Calculated effective electron mass, volume per atom, minimum direct gap and density of crystals of three elements

The table lists 13 crystals of three elements with their effective electron mass, volume per atom, minimum direct gap and density, calculated with LDA in SIESTA.

```
crystal	structure	electron mass (mₑ)	volume per atom (Å³)	minimum direct gap (eV)	density (g/cm³)
Si3GeO8	Pmmm	0.5	8.11	3.9	4.86
AlCuO2	R-3m	0.7	9.58	2.6	5.31
ScTaO4	P2_1	1.8	10.47	3.1	7.66
CaSeO4	I4_1/a	0.6	11.80	2.8	4.29
Mg3HgO4	Cm	0.3	12.86	0.7	5.45
Y3ScO6	R3	0.7	13.16	4.6	5.14
SrSnO3	cubic perovskite	0.2	13.22	2.0	6.39
PbClF	P4/nmm	0.4	19.31	3.2	7.50
KAg2Cl3	Immm	0.3	21.76	1.7	4.59
Cd4SeS3	Pm	0.1	24.44	1.0	5.31
Zn5Te4Se	Imm2	0.1	26.53	1.1	5.74
Al4Sb3As	P3m1	0.1	27.11	0.4	4.20
KMgSb	P4/nmm	0.3	29.77	1.3	3.44
```

The minimum direct gap and the effective electron mass tend to increase together. Against the tendency, the effective electron mass of PbClF is smaller than that of AlCuO2 (0.4 mₑ against 0.7 mₑ), although PbClF has the larger minimum direct gap (3.2 eV against 2.6 eV).

Averaged over the 7 crystals that contain oxygen, the minimum direct gap is 2.8 eV. Over the remaining crystals it is 1.4 eV. Minimum direct gap: maximum for Y3ScO6 (4.6 eV), minimum for Al4Sb3As (0.4 eV).